This table gives computed volume per atom and density for 16 crystals of space group C222. The calculations used PBEsol as implemented in Quantum ESPRESSO 7.5. The mean atomic mass is not a computed result. It follows directly from the chemical formula.

```
crystal       volume per atom (Å³)  density (g/cm³)  mean atomic mass (u)
TiC2O6                      11.353             2.73                  18.7
AlSi2O6                     15.088             2.19                  19.9
ZnBe2Cl6                    27.543             1.98                  32.9
Y2Sc5GaN8                   11.844             5.12                  36.5
Al4GaInP6                   21.098             3.14                  39.9
Ga6AsP5                     20.474             4.38                  54.0
Hf2TiSi6                    15.193             6.96                  63.7
TiTaSi3Ge                   14.437             7.39                  64.3
Ta2CrSi6                    13.507             7.96                  64.7
Mg3Cu2Ag3                   15.894             6.84                  65.5
Ga4Cu2AsPSe4                21.424             5.35                  69.0
Ta2MoSi6                    13.952             8.28                  69.6
Ta2WSi6                     13.958             9.44                  79.4
Ta4Nb4SiCN4                 12.757            11.08                  85.1
ZnPdPb8                     27.187            11.17                 182.9
AgAuPb8                     28.202            11.55                 196.2
```

Crystals with a higher density tend to have a higher mean atomic mass. The trend is not strict. TiTaSi3Ge and Ga4Cu2AsPSe4 run against this trend. TiTaSi3Ge has the higher density (7.39 g/cm³ against 5.35 g/cm³). Yet its mean atomic mass is lower (64.3 u against 69.0 u).

The lower density of Ga4Cu2AsPSe4 compared with TiTaSi3Ge arises from the room its atoms take up. Its volume per atom is 21.424 Å³, compared with 14.437 Å³ for TiTaSi3Ge. This outweighs the heavier atoms of Ga4Cu2AsPSe4, since density is the ratio of mass to volume. The comparison of TiC2O6 with ZnBe2Cl6 gives another counterexample. For TiC2O6, the density is 2.73 g/cm³, and for ZnBe2Cl6, it is 1.98 g/cm³. Despite the higher density, TiC2O6 has a mean atomic mass of 18.7 u, which is lower than the 32.9 u of ZnBe2Cl6. Of ZnBe2Cl6 and TiC2O6, ZnBe2Cl6 has the heavier atoms, yet it is the less dense of the two. Its atoms take up more room, with a volume per atom of 27.543 Å³ against 11.353 Å³. Density is the mean atomic mass divided by the volume per atom. The larger volume per atom of ZnBe2Cl6 therefore accounts for the difference. Along the series Ta2CrSi6 7.96 g/cm³, Ta2MoSi6 8.28 g/cm³, Ta2WSi6 9.44 g/cm³, one element moves down its group. The density rises at each step. With densities of 11.08 g/cm³ and 11.17 g/cm³, Ta4Nb4SiCN4 and ZnPdPb8 are almost equal in density. Their mean atomic masses, 85.1 u and 182.9 u, are well apart.